## Calculated mean nearest-neighbour distance and minimum direct gap of films that contain nitrogen

Listed below are 18 films that contain nitrogen with their mean nearest-neighbour distance and minimum direct gap, all calculated with PBEsol using GPAW.

| crystal | crystal structure | film | mean nearest-neighbour distance (Å) | minimum direct gap (eV) |
|---|---|---|---|---|
| CdGeN2(11-20) | P3m1 | 6.6 Å | 1.908 | 0.261 |
| InN(110) | zinc blende | 14.1 Å | 2.126 | 0.317 |
| ScAlN2(010) | C2/m | 4.5 Å | 1.989 | 0.448 |
| YIn2N3(010) | Immm | 9.6 Å | 2.309 | 0.462 |
| TaNO(010) | P2_1/c | 5.0 Å | 1.925 | 0.675 |
| Ca3BN3(110) | P4/mmm | 12.5 Å | 1.885 | 0.699 |
| ScN(110) | – | 10 Å, Sc at the surface | 2.108 | 0.721 |
| Al2PN(11-20) | R3m | 8.6 Å | 1.988 | 0.909 |
| In2PN(100) | – | 8 Å, P at the surface | 2.211 | 0.922 |
| Ge15As2N18(0001) | – | 8 Å, As at the surface | 1.847 | 0.994 |
| ZnSiN2(11-20) | R-3m | 8.5 Å | 1.847 | 1.314 |
| Sc3InN4(100) | I4/mmm | 4.5 Å | 2.151 | 1.383 |
| AlBN2(11-20) | P3m1 | 12.8 Å | 1.581 | 1.962 |
| TiSiN2O(010) | Cc | 5.8 Å | 1.695 | 1.969 |
| AlB2N3(010) | Cc | 4.0 Å | 1.478 | 2.501 |
| NaNO2(110) | Imm2 | 5.9 Å | 1.544 | 2.749 |
| AlN(110) | zinc blende | 9.3 Å | 1.852 | 2.888 |
| BN(10-10) | – | 9 Å, B at the surface | 1.497 | 4.618 |

Of all entries, BN(10-10) has the largest minimum direct gap (4.618 eV) and CdGeN2(11-20) the smallest minimum direct gap (0.261 eV). In general, the minimum direct gap is smaller where the mean nearest-neighbour distance is larger. The tendency does not hold for In2PN(100) and CdGeN2(11-20). Although In2PN(100) has a larger mean nearest-neighbour distance, 2.211 Å against 1.908 Å, its minimum direct gap of 0.922 eV is larger than the 0.261 eV of CdGeN2(11-20). A similar mean nearest-neighbour distance does not imply a similar minimum direct gap: Ca3BN3(110) and AlN(110) have mean nearest-neighbour distances of 1.885 Å and 1.852 Å but minimum direct gaps of 0.699 eV and 2.888 eV.